The density and bulk modulus of 9 crystals of space group Amm2 were calculated with PET-MAD-S 1.6 by means of UPET 0.3.1. The values are reported in the table below.

```json
[
  {"crystal": "HfNbSi4", "density (g/cm³)": 6.885, "bulk modulus (GPa)": 141.8},
  {"crystal": "K5PS4Cl2", "density (g/cm³)": 1.931, "bulk modulus (GPa)": 15.8},
  {"crystal": "TaAlRu", "density (g/cm³)": 11.188, "bulk modulus (GPa)": 195.9},
  {"crystal": "VInPb2O6", "density (g/cm³)": 7.851, "bulk modulus (GPa)": 75.8},
  {"crystal": "Si22SnC", "density (g/cm³)": 2.642, "bulk modulus (GPa)": 89.0},
  {"crystal": "Y4Mg2Ge3Sb", "density (g/cm³)": 5.290, "bulk modulus (GPa)": 65.0},
  {"crystal": "W2MoSiC2", "density (g/cm³)": 11.797, "bulk modulus (GPa)": 267.4},
  {"crystal": "Al4As3P", "density (g/cm³)": 3.383, "bulk modulus (GPa)": 70.3},
  {"crystal": "YScInN3", "density (g/cm³)": 5.339, "bulk modulus (GPa)": 143.7}
]
```

Crystals with a higher bulk modulus tend to have a higher density as well. An exception is provided by Si22SnC and Y4Mg2Ge3Sb. The bulk modulus is higher for Si22SnC, at 89.0 GPa compared with 65.0 GPa, yet the density of Si22SnC is lower, at 2.642 g/cm³ compared with 5.290 g/cm³. YScInN3 and VInPb2O6 constitute a further case in which the tendency is not obeyed. Despite the higher bulk modulus of YScInN3 (143.7 GPa, as against 75.8 GPa), the density calculated for YScInN3, 5.339 g/cm³, is lower than the 7.851 g/cm³ of VInPb2O6. At one end of the range lies W2MoSiC2, with a density of 11.797 g/cm³, and at the other end lies K5PS4Cl2, with a density of 1.931 g/cm³.